### Mean nearest-neighbour distance, band gap and formation energy across a set of crystals of space group R3m

Here we collect 13 crystals of space group R3m and list their mean nearest-neighbour distance, band gap and formation energy. All values were calculated with PBE+D3, using SIESTA.

```
crystal       mean nearest-neighbour distance (Å)  band gap (eV)  formation energy (eV/atom)
NaLiICl                                      2.83           3.47                      −1.760
Cd5Te4Se                                     2.78           0.48                      −0.387
Al2GaIn2Sb5                                  2.72           0.00                      −0.137
BaCaI2F2                                     2.72           3.72                      −3.097
MgZn4Te5                                     2.68           1.37                      −0.404
Al2In3Sb3As2                                 2.68           0.00                      −0.171
GaInSe2                                      2.60           0.24                      −0.576
ZnCdTeSe                                     2.58           0.78                      −0.453
GaIn4As2P3                                   2.56           0.00                      −0.250
MgSnN2                                       2.08           0.00                      −0.444
MgGeN2                                       1.90           0.00                      −0.576
KClO3                                        1.81           4.53                      −0.930
MgSiN2                                       1.79           1.48                      −1.059
```

In most cases, going to a crystal with a larger band gap brings a lower formation energy. The tendency does not hold everywhere. Take Cd5Te4Se and MgGeN2: Cd5Te4Se has the larger band gap, 0.48 eV against 0.00 eV, but its formation energy of −0.387 eV/atom is higher than the −0.576 eV/atom of MgGeN2.

Look also at MgZn4Te5 and GaInSe2. The band gap is larger for MgZn4Te5, with 1.37 eV against 0.24 eV for GaInSe2. The formation energy of MgZn4Te5, however, is higher: −0.404 eV/atom for MgZn4Te5 against −0.576 eV/atom for GaInSe2. The mean band gap is 0.06 eV for the 4 crystals that contain indium and 1.76 eV for all the others.